All values in the table come from vdW-DF-C09 calculations in SIESTA 5.4.2, and they cover the Fermi velocity, degree of spin polarisation near the Fermi level and net spin moment per atom of 9 crystals that contain nickel. For the geometries, I used structures relaxed with PBE.

```
crystal     structure  mean Fermi velocity (×10⁵ m/s)  degree of spin polarisation (%)  net moment per atom (μB)
FeNi          WC type                           3.347                             53.6                     1.590
AlCoNi   half-Heusler                           1.624                             65.8                     0.351
FeNiAu2        P4/mmm                           2.252                             75.4                     0.930
FeNi             C2/m                           3.017                             61.7                     1.630
FeNiIr2        P4/mmm                           3.109                             15.9                     0.841
FeCo2Ni        P4/mmm                           3.207                             60.8                     1.618
CoNiPd           I4mm                           2.977                             69.6                     0.919
FeNi             R-3m                           3.410                             59.9                     1.612
FeNi           P4/mmm                           4.631                             44.5                     1.638
```

On the whole, the net spin moment per atom rises with the Fermi velocity in this table. FeNi (WC type) and FeNi (C2/m) go the other way. The Fermi velocity is 3.347 ×10⁵ m/s for FeNi (WC type) and 3.017 ×10⁵ m/s for FeNi (C2/m), so higher for FeNi (WC type), but the net spin moment per atom of FeNi (WC type) is smaller, 1.590 μB against 1.630 μB. FeNiIr2 and FeNiAu2 are another exception: FeNiIr2 has the higher Fermi velocity (3.109 ×10⁵ m/s against 2.252 ×10⁵ m/s), yet its net spin moment per atom is smaller than that of FeNiAu2 (0.841 μB against 0.930 μB). On average, the net spin moment per atom is 0.963 μB for the 3 crystals that contain cobalt and 1.373 μB for the others.